Band gap, formation energy, density and volume per atom for a set of crystals of space group Cc

This table gives the band gap, formation energy, density and volume per atom of 12 crystals of space group Cc, as obtained from PBE calculations carried out in SIESTA 5.4.2. Band gaps calculated with PBE are usually smaller than measured ones.

| crystal | band gap (eV) | formation energy (eV/atom) | density (g/cm³) | volume per atom (Å³) |
|---|---|---|---|---|
| GaIn2Sb3 | 0.000 | -0.1284 | 5.31 | 34.660 |
| GaIn2N3 | 0.176 | -0.1877 | 6.40 | 14.759 |
| GaIn2As3 | 0.000 | -0.2781 | 5.18 | 28.021 |
| GaIn2P3 | 0.753 | -0.2818 | 4.36 | 24.889 |
| Cd3TeSeS | 0.667 | -0.5481 | 5.34 | 29.858 |
| LiAsSe2 | 0.634 | -0.5923 | 4.40 | 22.631 |
| PdPtSi2 | 0.000 | -0.5984 | 9.67 | 15.351 |
| TaNb3P4 | 0.000 | -1.0175 | 7.55 | 16.035 |
| GeCO4 | 3.110 | -1.2010 | 3.31 | 12.412 |
| ScAl3N4 | 3.689 | -1.5585 | 3.25 | 11.610 |
| SiCO4 | 6.266 | -1.7401 | 2.39 | 12.071 |
| NbSbO5 | 1.708 | -1.8547 | 5.62 | 12.439 |

In most cases, a higher density goes together with a smaller band gap. The trend does not hold for NbSbO5 and GaIn2As3. Although NbSbO5 has the higher density of the two (5.62 g/cm³ against 5.18 g/cm³), its band gap is larger than that of GaIn2As3 (1.708 eV against 0.000 eV). The density is highest for PdPtSi2 (9.67 g/cm³) and lowest for SiCO4 (2.39 g/cm³).